### Gap between filled and empty levels and maximum atomic spin moment across point defects in crystals that contain zirconium

The table below lists the gap between filled and empty levels and maximum atomic spin moment of 6 point defects in crystals that contain zirconium, all calculated with PBE in CP2K. The crystal structures were relaxed beforehand with a different method, LDA.

```
crystal,crystal structure,defect,gap between filled and empty levels (eV),max. spin moment of an atom (μB)
ZrHf3O8,Pmm2,"V-doped, cell of 24 atoms",0.3,1.037
ZrHfO4,P-4m2,"Hf vacancy, +2.4% biaxial strain in the (001) plane, cell of 47 atoms",0.3,0.677
ZrGeO4,F222,"5% P, +1.5% biaxial strain in the (110) plane",0.6,0.579
ZrSiGe2O8,C2/m,"Bi-doped, cell of 48 atoms",0.2,0.429
ZrO2,P2_1/c,"La-doped, cell of 24 atoms",0.0,0.162
Ba2ZrTiO6,P4mm,"O vacancy (next to 2 Zr), cell of 39 atoms",0.0,0.000
```

As a rule, a larger gap between filled and empty levels goes along with a larger maximum atomic spin moment in this table, though it doesn't hold for every pair. A case that breaks the pattern is ZrGeO4 with 5% P. Its gap between filled and empty levels is larger than that of V-doped ZrHf3O8 (0.6 eV vs. 0.3 eV), and still its maximum atomic spin moment is smaller, 0.579 μB against 1.037 μB for V-doped ZrHf3O8. The largest maximum atomic spin moment here belongs to V-doped ZrHf3O8, at 1.037 μB. The smallest maximum atomic spin moment belongs to the O vacancy in Ba2ZrTiO6, at 0.000 μB.